Here we collect 8 films that contain oxygen together with their work function, mean nearest-neighbour distance and surface energy. Every value was calculated with PW91, using SIESTA.

| crystal | crystal structure | film | work function (eV) | mean nearest-neighbour distance (Å) | surface energy (J/m²) |
|---|---|---|---|---|---|
| LaCuSbO(100) | P4/nmm | 6.1 Å | 2.48 | 2.44 | 0.81 |
| OsO2(001) | rutile | 9.6 Å | 3.92 | 1.92 | 2.05 |
| ZnCdO2(110) | P4/mmm | 6.8 Å | 4.55 | 2.19 | 0.61 |
| Li2NiAuO4(100) | I-4m2 | 8.6 Å | 4.98 | 1.99 | 0.31 |
| RuWO4(010) | Cmmm | 10.3 Å | 5.05 | 1.96 | 1.02 |
| CuRhO2(10-10) | R-3m | 3.6 Å | 5.52 | 1.85 | 1.15 |
| CuO(101) | P4_2/mmc | 10.3 Å | 5.56 | 1.91 | 0.81 |
| MnO2(100) | rutile | 6.7 Å | 6.75 | 1.86 | 1.07 |

The work function ranges from 2.48 eV for LaCuSbO(100) up to 6.75 eV for MnO2(100). In most of the table, the work function falls as the mean nearest-neighbour distance rises, so that a larger mean nearest-neighbour distance tends to come with a smaller work function. Li2NiAuO4(100) and OsO2(001) go against this. Although Li2NiAuO4(100) has the larger mean nearest-neighbour distance of the two (1.99 Å and 1.92 Å), its work function of 4.98 eV is larger than the 3.92 eV of OsO2(001).